## Calculated surface energy and work function of films with (100) faces

The table lists the surface energy and work function of 10 films with (100) faces. All values were calculated with PBEsol in GPAW 26.7.0.

| crystal | crystal structure | film | surface energy (J/m²) | work function (eV) |
|---|---|---|---|---|
| IrSi(100) | Pnma | 5.5 Å | 2.836 | 5.244 |
| TiW4(100) | C2/m | 12.8 Å | 3.695 | 4.504 |
| Ga(100) | Cmce | 6.8 Å | 0.639 | 4.546 |
| TiAl2(100) | Cmmm | 7.8 Å | 1.915 | 4.280 |
| W3Mo2Si10(100) | C2/m | 8.3 Å | 2.665 | 4.546 |
| CoGe(100) | C2/m | 11.4 Å | 2.020 | 4.566 |
| NbVS4(100) | Cmmm | 8.2 Å | 0.448 | 5.287 |
| Sc3In2N5(100) | C2/m | 4.6 Å | 2.416 | 5.068 |
| Ba3Al2Si2(100) | Immm | 8.5 Å | 0.827 | 2.730 |
| CoPtSiGe(100) | Pmn2_1 | 8.7 Å | 2.018 | 4.827 |

Top of the range in surface energy: TiW4(100), 3.695 J/m². Bottom: NbVS4(100), 0.448 J/m². The surface energy gives no useful guide to the work function for these crystals.